**Density of states near the Fermi level and work function of films with (001) faces**

The table lists the density of states near the Fermi level and work function of 12 films with (001) faces, as calculated with PBEsol in SIESTA 5.4.2. Relaxation of the crystal structures had been carried out with r2SCAN before these calculations.

```
crystal,crystal structure,film,DOS within 0.2 eV of the Fermi level (states/eV per atom),work function (eV)
LaBi(001),rock salt,9.8 Å,0.13,3.4
ZrTiSi4(001),C2/m,14.4 Å,0.26,4.1
YC2(001),I4/mmm,12.3 Å,0.29,4.3
CuAg(001),P2_1/m,12.0 Å,0.29,4.3
YGe3(001),Cmcm,7.8 Å,0.41,4.0
CoNiB2(001),P2_1/m,10.7 Å,0.51,4.3
In2Ni3Bi2(001),C2/m,15.4 Å,0.51,3.8
WP(001),Pnma,9.3 Å,0.58,4.8
Co2MoB4(001),Immm,6.2 Å,0.66,4.9
HfTa2Ge6(001),C222,6.8 Å,0.73,4.4
NbPt8(001),I4/mmm,5.9 Å,0.98,5.2
NiRuMo(001),C2/m,12.0 Å,1.12,4.6
```

A higher density of states near the Fermi level is in general accompanied by a larger work function. One departure is seen for In2Ni3Bi2(001), whose density of states near the Fermi level of 0.51 states/eV per atom is higher than the 0.29 states/eV per atom of YC2(001), while its work function of 3.8 eV is smaller than the 4.3 eV of YC2(001). The highest density of states near the Fermi level in the table is found for NiRuMo(001) (1.12 states/eV per atom), the lowest for LaBi(001) (0.13 states/eV per atom).